**Crystals that contain palladium: volume per atom, density and formation energy**

This table covers 11 crystals that contain palladium. Its columns hold the volume per atom, density and formation energy, which we obtain from SevenNet-0 calculations in SevenNet. The formula fixes the mean atomic mass, so no calculation enters it.

| crystal | volume per atom (Å³) | mean atomic mass (u) | density (g/cm³) | formation energy (eV/atom) |
|---|---|---|---|---|
| PdRuGe2 (P2_1) | 15.2 | 88.19 | 9.6 | -0.392 |
| NiPd2IrGe2 (P2_1/m) | 14.9 | 101.50 | 11.3 | -0.431 |
| CuAu2Pd3Sn2 (Pmm2) | 17.1 | 126.77 | 12.3 | -0.285 |
| Co3PdIr (P2/m) | 12.6 | 95.09 | 12.5 | 0.109 |
| NiAg4PdSn2 (Pm) | 17.7 | 104.25 | 9.8 | -0.084 |
| PdS2 (Pa-3) | 17.3 | 56.85 | 5.5 | -0.204 |
| Ni2PdPt (C2/m) | 13.5 | 104.72 | 12.9 | 0.002 |
| Co6PdIr3 (Pm) | 12.6 | 103.67 | 13.7 | 0.086 |
| Pd7PtMo4 (C2) | 15.3 | 110.32 | 12.0 | -0.180 |
| InCu4Pd (F-43m) | 13.9 | 79.24 | 9.4 | -0.094 |
| PdSn4 (Ccce) | 24.9 | 116.25 | 7.8 | -0.259 |

Co6PdIr3 has the highest density in the table, 13.7 g/cm³, and PdS2 has the lowest density, 5.5 g/cm³. Crystals with a higher density mostly have a smaller volume per atom. The tendency fails for CuAu2Pd3Sn2 against InCu4Pd: the density of CuAu2Pd3Sn2 is higher (12.3 g/cm³ versus 9.4 g/cm³), and still its volume per atom is larger (17.1 Å³ versus 13.9 Å³). The mean atomic mass explains the result. For CuAu2Pd3Sn2 it is 126.77 u, for InCu4Pd only 79.24 u. Since density is this mass divided by the volume per atom, CuAu2Pd3Sn2 ends up denser even though each of its atoms occupies more space.